Listed below are the defect formation energy and density of states near the Fermi level of 10 point defects in crystals that contain titanium, as calculated with r2SCAN in VASP.

```json
[
  {"crystal": "Ti", "crystal structure": "fcc", "defect": "N interstitial, cell of 28 atoms", "defect formation energy (eV)": -4.3, "DOS within 0.4 eV of the Fermi level (states/eV per atom)": 1.421},
  {"crystal": "Ti3Ir", "crystal structure": "Pm-3n", "defect": "Ir-on-Ti antisite, cell of 32 atoms", "defect formation energy (eV)": -2.4, "DOS within 0.4 eV of the Fermi level (states/eV per atom)": 1.114},
  {"crystal": "Ti2AlCu", "crystal structure": "Pmmm", "defect": "Ti-on-Cu antisite, cell of 32 atoms", "defect formation energy (eV)": 0.5, "DOS within 0.4 eV of the Fermi level (states/eV per atom)": 0.899},
  {"crystal": "Ti2Cd", "crystal structure": "I4/mmm", "defect": "Cd vacancy, cell of 26 atoms", "defect formation energy (eV)": 1.4, "DOS within 0.4 eV of the Fermi level (states/eV per atom)": 0.719},
  {"crystal": "Ti7TaC4", "crystal structure": "R3m", "defect": "C vacancy (next to 6 Ti), cell of 23 atoms", "defect formation energy (eV)": 3.2, "DOS within 0.4 eV of the Fermi level (states/eV per atom)": 0.684},
  {"crystal": "Ti6NO2", "crystal structure": "P-31m", "defect": "O vacancy, cell of 26 atoms", "defect formation energy (eV)": 5.8, "DOS within 0.4 eV of the Fermi level (states/eV per atom)": 0.619},
  {"crystal": "TiWN2", "crystal structure": "P3m1", "defect": "W vacancy (site 2 of 2), cell of 31 atoms", "defect formation energy (eV)": 1.1, "DOS within 0.4 eV of the Fermi level (states/eV per atom)": 0.518},
  {"crystal": "TiNbCN", "crystal structure": "C2/m", "defect": "Ti vacancy, cell of 31 atoms", "defect formation energy (eV)": 4.3, "DOS within 0.4 eV of the Fermi level (states/eV per atom)": 0.298},
  {"crystal": "HfTi5W2C8", "crystal structure": "C2/m", "defect": "Ti vacancy (site 1 of 3), cell of 31 atoms", "defect formation energy (eV)": 7.1, "DOS within 0.4 eV of the Fermi level (states/eV per atom)": 0.262},
  {"crystal": "Hf2Ti2C3N", "crystal structure": "R-3m", "defect": "Ti vacancy, cell of 31 atoms", "defect formation energy (eV)": 7.0, "DOS within 0.4 eV of the Fermi level (states/eV per atom)": 0.192}
]
```

Across the table, a higher defect formation energy mostly coincides with a lower density of states near the Fermi level. The tendency does not hold for the C vacancy in Ti7TaC4 and the W vacancy in TiWN2. With a defect formation energy of 3.2 eV, the C vacancy in Ti7TaC4 exceeds the W vacancy in TiWN2 (1.1 eV), but its density of states near the Fermi level, 0.684 states/eV per atom, is higher than that of the W vacancy in TiWN2, 0.518 states/eV per atom. The energies reported are those of neutral defects, for which atoms are exchanged with the pure elements.